**Effective electron mass, effective hole mass and mean nearest-neighbour distance of sheets that contain hafnium**

For 11 sheets that contain hafnium, the effective electron mass, effective hole mass and mean nearest-neighbour distance given below were obtained from PBE+D3(BJ) calculations carried out in VASP.

```
crystal,form,electron mass (mₑ),hole mass (mₑ),mean nearest-neighbour distance (Å)
ZrHf2TiBr4N4,single layer,0.34,0.371,2.2729
Hf2TiSnS8,2 layers,0.35,0.397,2.4912
ZrHf3Se4S4,single layer,0.36,0.202,2.5857
Hf2SnSe3S3,single layer,0.36,0.233,2.5906
HfNCl,single layer,0.36,0.369,2.3169
Zr2Hf2Se3S5,single layer,0.37,0.199,2.5760
Hf2SeS3,single layer,0.38,0.218,2.5583
HfS2,single layer,0.41,0.252,2.5411
ZrHf2S6,single layer,0.44,0.255,2.5422
HfPtSe3S,4 layers,0.45,0.448,2.5110
HfSn2S6,single layer,0.59,0.378,2.5623
```

A larger mean nearest-neighbour distance is, for most entries, accompanied by a smaller effective hole mass. The trend does not hold for HfPtSe3S and ZrHf2TiBr4N4. Although the mean nearest-neighbour distance of HfPtSe3S, 2.5110 Å, is larger than that of ZrHf2TiBr4N4, 2.2729 Å, the effective hole mass of HfPtSe3S (0.448 mₑ) is larger than that of ZrHf2TiBr4N4 (0.371 mₑ).

Among these crystals, Hf2SnSe3S3 has the largest mean nearest-neighbour distance (2.5906 Å) and ZrHf2TiBr4N4 the smallest mean nearest-neighbour distance (2.2729 Å). Although the mean nearest-neighbour distance of Hf2SeS3, 2.5583 Å, is almost equal to that of HfSn2S6, 2.5623 Å, their effective hole masses differ clearly, at 0.218 mₑ and 0.378 mₑ.